### Crystals that contain cobalt compared by volume per atom and density

I run PET-OMat-S calculations in UPET for 13 crystals that contain cobalt, and the table shows the resulting volume per atom and density. The mean atomic mass is not a calculated result. It follows from the formula alone.

```
crystal	structure	mean atomic mass (u)	volume per atom (Å³)	density (g/cm³)
Co3Ir	Cmc2_1	92	11.919	12.85
EuCoGe3	I4mm	86	18.630	7.64
Ti6CoNi2W3	Cmmm	85	14.796	9.49
CrInCoCu	P4mm	72	14.604	8.22
CoNi3Ge4	Pm	66	13.521	8.07
Fe3CoNiPd	P4mm	65	12.346	8.78
Mn3CoNiPd	P4mm	65	13.046	8.25
Co3Pd2RuSi3	Amm2	64	12.509	8.48
Co7IrSi4	Pmm2	60	11.264	8.81
FeCoNi2	R3m	58	11.222	8.59
FeCo	P2/c	57	11.380	8.37
CoSi	CsCl type	44	10.800	6.69
CoSi2	I4/mmm	38	12.078	5.28
```

As a rule, though not a strict one, a crystal with a higher mean atomic mass also has a larger volume per atom. Compare Co3Ir with CoNi3Ge4. The mean atomic mass is 92 u for Co3Ir and 66 u for CoNi3Ge4. The volume per atom is 11.919 Å³ and 13.521 Å³. So Co3Ir has the higher mean atomic mass and yet the smaller volume per atom.

EuCoGe3 has the largest volume per atom in the table, 18.630 Å³, and CoSi the smallest, 10.800 Å³. Nearly the same mean atomic mass, 86 u for EuCoGe3 and 85 u for Ti6CoNi2W3, comes here with clearly different values of volume per atom: 18.630 Å³ and 14.796 Å³.